# Computed volume per atom and band gap for crystals of space group Pnma that contain oxygen

I ran PBE calculations in VASP for 19 crystals of space group Pnma that contain oxygen, and the table below gives the volume per atom and band gap that came out of them. Keep in mind that PBE tends to give slightly larger volumes than measured, so the densities are slightly too low.

```
crystal,volume per atom (Å³),band gap (eV)
AlHO2,7.6,5.6
Al2O3,8.4,4.3
V2O3,9.4,0.0
ScHO2,10.1,4.6
LiTaO3,10.7,2.5
BiFeO3,12.1,0.0
YHO2,12.2,4.8
LuScO3,12.3,4.6
CdCO3,12.4,2.6
CdSnO3,12.7,0.7
ZnTeO4,14.1,1.1
SrZrO3,14.2,3.7
Sr2WO5,14.2,2.8
LaInO3,14.5,2.7
CaSeO3,15.0,4.2
KSrVO4,16.1,3.8
Li2HIO,19.6,4.3
La2S2O,23.4,2.2
Cs3ClO,36.8,1.6
```

The band gap and the volume per atom do not seem to be connected in any obvious way here.